# Volume per atom, formation energy and Fermi velocity for crystals of two elements

Below you will find 7 crystals of two elements, each with its volume per atom, formation energy and Fermi velocity. These numbers were calculated, not measured: the method is MS2, and the program is GPAW 26.7.0.

| crystal | structure | volume per atom (Å³) | formation energy (eV/atom) | mean Fermi velocity (×10⁵ m/s) |
|---|---|---|---|---|
| PdTe | zinc blende | 26.1 | -0.1224 | 7.7 |
| Al2Au | antifluorite | 18.1 | -0.4436 | 11.2 |
| Al2Pt | antifluorite | 17.2 | -0.8282 | 10.1 |
| GaP | NiAs type | 16.9 | 0.0365 | 6.8 |
| GaP | rock salt | 16.8 | 0.0125 | 8.0 |
| TaW | Cmmm | 16.4 | -0.0592 | 6.6 |
| BN | WC type | 5.8 | 1.4039 | 9.1 |

The highest formation energy belongs to BN (1.4039 eV/atom), and the lowest to Al2Pt (-0.8282 eV/atom). Crystals with a larger volume per atom mostly have a lower formation energy.

Here is one case that does not fit: the volume per atom is 26.1 Å³ for PdTe and 17.2 Å³ for Al2Pt, while the formation energy is -0.1224 eV/atom for PdTe and -0.8282 eV/atom for Al2Pt, so PdTe has the higher formation energy of the two. Likewise, GaP (NiAs type) has a larger volume per atom than TaW (16.9 Å³ and 16.4 Å³), and still its formation energy (0.0365 eV/atom) is higher than that of TaW (-0.0592 eV/atom).